The table lists lattice parameter a and band gap for 14 crystals with the wurtzite structure. All values were calculated with r2SCAN+rVV10 in the unnamed plane-wave code.

```
crystal   a (Å)  band gap (eV)
InAs     4.2906           0.18
SiGe     3.8941           0.61
GaAs     3.9785           1.03
InP      4.1533           1.13
SnC      3.5550           1.19
ZnO      3.2256           1.19
CdS      4.1439           1.61
GaP      3.8306           1.73
AlP      3.8592           2.26
ZnS      3.7903           2.78
MgS      4.0186           4.11
MgO      3.2879           4.17
AlN      3.1035           4.87
BN       2.5419           5.69
```

Band gap and lattice parameter a tend to move in opposite directions. Where the band gap is larger, the lattice parameter a is mostly smaller. Compare MgS with SnC. MgS has the larger band gap (4.11 eV against 1.19 eV), but its lattice parameter a is larger (4.0186 Å against 3.5550 Å).